# Calculated electronic permittivity and effective electron mass of crystals that contain iodine

Calculations with PBE in VASP were carried out for 6 crystals that contain iodine. The table gives the resulting electronic permittivity and effective electron mass. Whether each of these crystals can be made is not settled by such calculations, and several exist only on paper.

```
crystal            electronic relative permittivity  electron mass (mₑ)
LiIO3 (P6_3)                                  3.639                0.91
Ca2PI (R-3m)                                  5.923                0.49
Li4H3IO3 (P2_1/m)                             2.607                0.49
CsNaHI (P4mm)                                 2.825                0.47
RbNaHI (P4mm)                                 2.779                0.43
CsKICl (R3m)                                  2.598                0.39
```

In most cases, a crystal with a larger effective electron mass also has a higher electronic permittivity. The tendency does not hold for Li4H3IO3 and CsNaHI. Although the effective electron mass of Li4H3IO3 is larger (0.49 mₑ, compared with 0.47 mₑ), its electronic permittivity of 2.607 is lower than the 2.825 of CsNaHI. The largest effective electron mass in the table belongs to LiIO3, at 0.91 mₑ. The smallest belongs to CsKICl, at 0.39 mₑ.